We look at 8 crystals of space group I4/mmm that contain silicon in this table. The density and volume per atom were calculated with LDA, using the unnamed plane-wave code.

```
crystal     density (g/cm³)  volume per atom (Å³)
WSi2                  10.11                 13.14
Pt2Si                 15.41                 15.02
YIr2Si2               11.10                 15.85
ThPd2Si2               9.72                 17.11
Zn8SiGe2Sn             6.51                 17.32
Mg8SiGe2Sn             3.12                 21.60
Cd8SiGe2Sn             7.39                 22.31
SiGe2SnPb8             9.18                 29.40
```

The density and the volume per atom mostly move in opposite directions here. Where the density is higher, the volume per atom is usually smaller. Take SiGe2SnPb8 and Zn8SiGe2Sn. The density of SiGe2SnPb8 is higher, 9.18 g/cm³ against 6.51 g/cm³. But its volume per atom is larger, 29.40 Å³ against 17.32 Å³.

Compare mean atomic masses: 162.47 u for SiGe2SnPb8 and 67.92 u for Zn8SiGe2Sn. The heavier atoms of SiGe2SnPb8 explain why it is denser than Zn8SiGe2Sn, although its volume per atom is larger. Since density is mean atomic mass divided by volume per atom, nothing else is needed. Among the crystals that contain germanium, 4 in all, the mean volume per atom is 22.66 Å³. Among the others it is 15.28 Å³. The largest volume per atom belongs to SiGe2SnPb8 (29.40 Å³). The smallest volume per atom belongs to WSi2 (13.14 Å³).